Below, the lattice parameter a and density are listed for 9 crystals of space group C2 that contain thallium. These values were obtained from calculations with PBE in VASP. The densities here are likely slightly too low, since PBE usually gives volumes slightly larger than measured.

| crystal | a (Å) | density (g/cm³) |
|---|---|---|
| Mg10GaTl | 10.81 | 3.19 |
| Mg10InTl | 10.93 | 3.36 |
| GaTlTeSe | 10.72 | 6.38 |
| Mg10TlPb | 11.00 | 3.83 |
| CsRbTl2Bi4O8 | 9.60 | 6.66 |
| InTlCu2Se2S2 | 8.13 | 5.73 |
| Mg10TlCd | 10.89 | 3.39 |
| Mg10AlTl | 10.84 | 2.92 |
| RbTlBi2O4 | 7.87 | 6.91 |

Of all crystals listed, Mg10TlPb has the largest lattice parameter a, at 11.00 Å, and RbTlBi2O4 the smallest, at 7.87 Å. The lattice parameter a and the density broadly run in opposite directions: the crystals with a larger lattice parameter a mostly have a lower density.

This does not hold for Mg10TlPb and Mg10GaTl. The lattice parameter a of Mg10TlPb is larger (11.00 Å against 10.81 Å), but its density is higher, at 3.83 g/cm³ against 3.19 g/cm³. Likewise, Mg10InTl does not follow the tendency when set beside Mg10AlTl. At 10.93 Å, its lattice parameter a is larger than the 10.84 Å of Mg10AlTl, while its density (3.36 g/cm³) is higher than that of Mg10AlTl (2.92 g/cm³). Similar values of lattice parameter a, 10.81 Å for Mg10GaTl and 10.72 Å for GaTlTeSe, go here with clearly different densities: 3.19 g/cm³ and 6.38 g/cm³.